Calculations with PET-OMat-S in UPET gave the density and volume per atom of 8 crystals of space group P2_13. These values are collected in the table. Mean atomic mass depends only on the formula. It is not a result of the calculations.

```
crystal	density (g/cm³)	volume per atom (Å³)	mean atomic mass (u)
AlNi	5.79	12.29	42.8
RhGe	9.78	14.90	87.8
RuSi	8.09	13.26	64.6
MnGa	7.40	13.99	62.3
CoGe	8.74	12.49	65.8
FeSn	8.81	16.46	87.3
In2AsP	5.46	25.53	83.9
VGe	7.04	14.56	61.8
```

The volume per atom is largest for In2AsP and smallest for AlNi. The values are 25.53 Å³ and 12.29 Å³. Where the volume per atom is larger, the mean atomic mass is mostly higher too. VGe is an exception. Its volume per atom is larger than that of CoGe, 14.56 Å³ against 12.49 Å³. Yet its mean atomic mass is lower, 61.8 u against 65.8 u. In2AsP and RhGe form another exception. In2AsP has the larger volume per atom, 25.53 Å³ against 14.90 Å³. Its mean atomic mass is nonetheless lower, 83.9 u against 87.8 u. With 12.29 Å³ and 12.49 Å³, the volume per atom of AlNi and CoGe is nearly the same. The mean atomic mass of AlNi is 42.8 u, that of CoGe is 65.8 u.